We calculated the formation energy and volume per atom of 11 crystals that contain nickel with PBE, using VASP. The results are collected in the table. The mean atomic mass needed no calculation beyond the formula.

\begin{tabular}{lrrrr}
\hline
crystal & structure & formation energy (eV/atom) & mean atomic mass (u) & volume per atom (Å³) \\
\hline
Nd4InNi & F-43m & -0.299 & 125.1 & 28.59 \\
CaNiBi & Pnma & -0.460 & 102.6 & 22.50 \\
DyGa4Ni & Cmcm & -0.532 & 83.3 & 17.23 \\
Ti2InNi2 & P4\_2/mnm & -0.410 & 65.6 & 15.00 \\
LaNi3Si2 & Imma & -0.651 & 61.9 & 14.84 \\
Ti4Co3Ni5Sn4 & P-43m & -0.384 & 71.0 & 14.20 \\
Ni3Sn & Pmmn & -0.180 & 73.7 & 13.00 \\
CoNiPt & P2/m & -0.063 & 104.2 & 12.67 \\
ZrNiB & Pmmn & -0.582 & 53.6 & 12.34 \\
Ca2VNiO6 & P4/mmm & -2.218 & 28.6 & 10.80 \\
Co8NiSi4B2 & I-42m & -0.454 & 44.3 & 10.15 \\
\hline
\end{tabular}

The formation energy ranged from −2.218 eV/atom for Ca2VNiO6 to −0.063 eV/atom for CoNiPt. Crystals with a higher formation energy mostly had a higher mean atomic mass as well, though not in every case. Comparing Ti2InNi2 with DyGa4Ni gave an exception. Ti2InNi2 had a higher formation energy, −0.410 eV/atom against −0.532 eV/atom, and still a mean atomic mass that was lower, 65.6 u against 83.3 u. Although their formation energies were close, −0.460 eV/atom for CaNiBi and −0.454 eV/atom for Co8NiSi4B2, the mean atomic mass differed clearly: 102.6 u against 44.3 u.